The table below lists the calculated Fermi velocity and lattice parameter a of 9 crystals of space group Pmmm that contain palladium, obtained with PBE in SIESTA 5.4.2.

| crystal | mean Fermi velocity (×10⁵ m/s) | a (Å) |
|---|---|---|
| CoNiPdPt | 2.6 | 3.65 |
| NiPdPtRu | 2.8 | 3.82 |
| MnCoNiPd | 2.9 | 3.69 |
| CaPdSO | 2.9 | 3.66 |
| FePd2Pt | 3.3 | 2.75 |
| MnNiPdPt | 3.3 | 3.71 |
| FeNiPdRh | 3.6 | 3.63 |
| Fe2PdPt | 4.2 | 2.72 |
| InAu2Pd | 6.5 | 4.12 |

No obvious connection between the lattice parameter a and the Fermi velocity emerges from these values. As with any such study, the calculations do not show which of these crystals can be made, and some of them have only ever existed on paper.